### Table: distance to the site's neighbours and change in volume per atom of point defects in crystals that contain tellurium

This entry records the distance to the site's neighbours and change in volume per atom of 10 point defects in crystals that contain tellurium. The values came from r2SCAN calculations run in VASP.

| crystal | crystal structure | defect | mean distance to neighbours (Å) | change in volume (%) |
|---|---|---|---|---|
| Te | P3_121 | 11.1% Be | 2.411 | -6.804 |
| ScTe | P6_3/mmc | 6.25% Zr | 2.960 | -0.142 |
| ZnHgTeSe | R3m | Cu-doped, cell of 28 atoms | 2.464 | -2.794 |
| Li2ZrTeO6 | R3 | V-doped, cell of 40 atoms | 1.895 | -0.762 |
| ZnCdTe2 | P-4m2 | 12.5% Bi | 3.057 | 2.300 |
| CdHgTeSe | Pmm2 | 12.5% Br | 3.043 | 1.051 |
| Te5Se | C2 | Bi-doped, cell of 36 atoms | 2.952 | -0.461 |
| LaTeCl | P4/nmm | 25% Ba | 3.307 | 3.744 |
| HgTe | zinc blende | 12.5% Sb | 3.003 | 4.024 |
| MgCdHgTe3 | P3m1 | Ga-doped, cell of 24 atoms | 2.786 | 0.263 |

HgTe with 12.5% Sb came out with the largest change in volume per atom (4.024 %), while Te with 11.1% Be had the smallest change in volume per atom (-6.804 %). Crystals with a larger change in volume per atom mostly had a larger distance to the site's neighbours as well. Against this tendency, the distance to the site's neighbours of HgTe with 12.5% Sb (3.003 Å) was smaller than that of ZnCdTe2 with 12.5% Bi (3.057 Å), even though HgTe with 12.5% Sb had the larger change in volume per atom (4.024 % against 2.300 %).